Maximum zone-centre phonon frequency without LO shift, minimum optical phonon frequency and refractive index for crystals that contain gallium

For 10 crystals that contain gallium, the maximum zone-centre phonon frequency without LO shift, minimum optical phonon frequency and refractive index below were calculated with PBE using the unnamed code.

```
crystal	structure	max. phonon at Γ, no LO shift (cm⁻¹)	min. optical phonon at Γ (cm⁻¹)	long-wavelength refractive index
Sc3GaO6	R-3	625.06	159	2.124
AlGa4InN6	Cm	667.19	129	2.467
Sc4GaN5	C2/m	604.55	106	3.210
AlGa5N6	P3m1	755.85	78	2.392
AlGa4P5	I-4m2	445.01	77	3.171
YGa2N3	P3m1	674.85	67	2.689
GaCuO2	P6_3/mmc	717.04	53	2.429
Ga2HgS4	I-4	340.44	52	2.585
YGa5N6	P3m1	716.56	33	2.569
LiGaO2	P6_3/mmc	924.73	-192	1.895
```

The maximum zone-centre phonon frequency without LO shift mostly falls as the refractive index rises, being lower in crystals whose refractive index is higher. The tendency fails for YGa5N6 compared with Sc3GaO6: refractive index 2.569 against 2.124, yet maximum zone-centre phonon frequency without LO shift 716.56 cm⁻¹ against 625.06 cm⁻¹, so its maximum zone-centre phonon frequency without LO shift is higher despite its higher refractive index. Another exception concerns Sc4GaN5, whose refractive index of 3.210 is higher than the 2.585 of Ga2HgS4, but whose maximum zone-centre phonon frequency without LO shift of 604.55 cm⁻¹ is higher than the 340.44 cm⁻¹ of Ga2HgS4. A negative phonon frequency in the table represents an imaginary mode, so the structure is unstable in its present form.